Calculated maximum shift of a host atom, density of states near the Fermi level and outward shift of the neighbours of point defects in crystals that contain hafnium

Each row of the table corresponds to one of 14 point defects in crystals that contain hafnium and gives its maximum shift of a host atom, density of states near the Fermi level and outward shift of the neighbours. The values were calculated with r2SCAN using VASP 6.6.1.

| crystal | crystal structure | defect | max. shift of a host atom (Å) | DOS within 0.4 eV of the Fermi level (states/eV per atom) | mean outward shift of neighbours (Å) |
|---|---|---|---|---|---|
| Hf2Al3 | Fdd2 | Al vacancy (11-fold site), cell of 29 atoms | 0.260 | 0.538 | -0.036 |
| MgHf | R-3m | Mg vacancy, cell of 31 atoms | 0.061 | 0.782 | -0.032 |
| HfAlNi | P-62m | Ni vacancy (9-fold site), cell of 26 atoms | 0.061 | 0.482 | -0.007 |
| HfZn2 | cubic Laves | Zn-on-Hf antisite, cell of 24 atoms | 0.129 | 0.659 | 0.003 |
| HfTaAlC | P-3m1 | Ta-on-Al antisite, cell of 32 atoms | 0.066 | 0.369 | 0.012 |
| Hf2Pd | I4/mmm | Pd-on-Hf antisite, cell of 27 atoms | 0.115 | 0.702 | 0.019 |
| Zr2HfAlC4 | Pmmm | Zr-on-Hf antisite, cell of 32 atoms | 0.022 | 0.364 | 0.020 |
| Zr2HfTiN4 | Pmm2 | Zr-on-Hf antisite, cell of 32 atoms | 0.040 | 0.346 | 0.035 |
| Hf3CN2 | P2_1/m | C vacancy, cell of 23 atoms | 0.066 | 0.259 | 0.053 |
| MgHf3N4 | Pm-3m | N vacancy (next to 4 Hf and 2 Mg), cell of 31 atoms | 0.090 | 0.179 | 0.061 |
| ZrHfAl4C5 | R3m | Hf-on-Al antisite (site 2 of 4), cell of 33 atoms | 0.142 | 0.103 | 0.093 |
| Hf2TiCN2 | P3m1 | Ti vacancy, cell of 23 atoms | 0.114 | 0.154 | 0.093 |
| HfN | NiAs type | Hf vacancy, cell of 35 atoms | 0.108 | 0.230 | 0.105 |
| Hf2CN | P2/m | Hf vacancy (site 1 of 4), cell of 23 atoms | 0.128 | 0.127 | 0.106 |

There is no evident connection between the maximum shift of a host atom and the density of states near the Fermi level of the crystals listed here. The maximum shift of a host atom hardly separates the Pd-on-Hf antisite in Hf2Pd (0.115 Å) from the Ti vacancy in Hf2TiCN2 (0.114 Å), while the density of states near the Fermi level does: 0.702 states/eV per atom against 0.154 states/eV per atom. Of all entries, the Al vacancy in Hf2Al3 has the largest maximum shift of a host atom, at 0.260 Å, while the Zr-on-Hf antisite in Zr2HfAlC4 has the smallest maximum shift of a host atom, at 0.022 Å.